Calculated mean nearest-neighbour distance, density of states near the Fermi level and formation energy of crystals that contain ruthenium

The table lists the mean nearest-neighbour distance, density of states near the Fermi level and formation energy of 9 crystals that contain ruthenium, calculated with LDA in GPAW 26.7.0. Unlike the other columns, the mean atomic mass comes from the formula alone and was not calculated.

```
crystal            mean atomic mass (u)  mean nearest-neighbour distance (Å)  DOS within 0.2 eV of the Fermi level (states/eV per atom)  formation energy (eV/atom)
Ti2TaRu3 (P4/mmm)                  96.6                                 2.63                                                       0.53                      -0.599
Ru9Re (P-6m2)                     109.6                                 2.61                                                       0.78                      -0.017
LaRu2Si2 (I4/mmm)                  79.4                                 2.53                                                       0.43                      -0.870
TaNbRu2 (Heusler)                 119.0                                 2.70                                                       1.51                      -0.189
TaRuWMo (F-43m)                   140.5                                 2.70                                                       0.75                      -0.081
Al3NiRu2 (P-3m1)                   57.0                                 2.50                                                       0.23                      -0.704
PdIrRuSi6 (P3m1)                   63.1                                 2.42                                                       0.35                      -0.404
ScRuGe (P-62m)                     72.9                                 2.56                                                       0.31                      -0.843
SrRu2P2 (I4/mmm)                   70.3                                 2.48                                                       0.32                      -0.971
```

The mean atomic mass mostly follows the density of states near the Fermi level: crystals with a higher density of states near the Fermi level generally show a higher mean atomic mass. An exception can be seen in PdIrRuSi6 and ScRuGe. With a density of states near the Fermi level of 0.35 states/eV per atom against 0.31 states/eV per atom, PdIrRuSi6 has the higher density of states near the Fermi level, and still its mean atomic mass is lower: 63.1 u against 72.9 u for ScRuGe.

The density of states near the Fermi level ranges from 0.23 states/eV per atom for Al3NiRu2 to 1.51 states/eV per atom for TaNbRu2. Averaged over the 3 crystals that contain tantalum, the density of states near the Fermi level comes to 0.93 states/eV per atom, compared with 0.40 states/eV per atom for the rest.